Calculated density and mean nearest-neighbour distance for crystals of three elements

The table below lists the density and mean nearest-neighbour distance of 9 crystals of three elements, calculated with vdW-DF-cx+U in VASP. The mean atomic mass needs no calculation of this kind, since it is fixed by the formula of each crystal.

```
crystal	density (g/cm³)	mean nearest-neighbour distance (Å)	mean atomic mass (u)
MgCO3 (R-3c)	3.00	1.4580	16.9
CaCO3 (R-3c)	2.71	1.5099	20.0
ZrMo2O8 (P-3m1)	3.81	1.7840	37.4
ZrW2O8 (P-3m1)	5.46	1.8094	53.4
MgZnO2 (Cmmm)	4.16	1.9354	30.4
ZnCdO2 (R3m)	6.53	1.9718	52.4
ZnCdTe2 (R3m)	5.78	2.6747	108.2
KLuTe2 (R-3m)	5.81	3.1388	117.3
KGdTe2 (R-3m)	5.32	3.2036	112.9
```

As a rule, though with exceptions, a crystal whose mean atomic mass is higher also has a higher density. Among the crystals that break the pattern are KGdTe2 and ZnCdO2, where a higher mean atomic mass for KGdTe2 (112.9 u against 52.4 u) goes with a lower density (5.32 g/cm³ against 6.53 g/cm³).

Although the atoms of KGdTe2 are heavier, it is the less dense of the two because they take up more room, with a volume per atom of 35.3 Å³ against 13.3 Å³ for ZnCdO2. Separating out the 6 crystals that contain oxygen gives a mean density of 4.28 g/cm³ for that group and 5.64 g/cm³ for the remainder.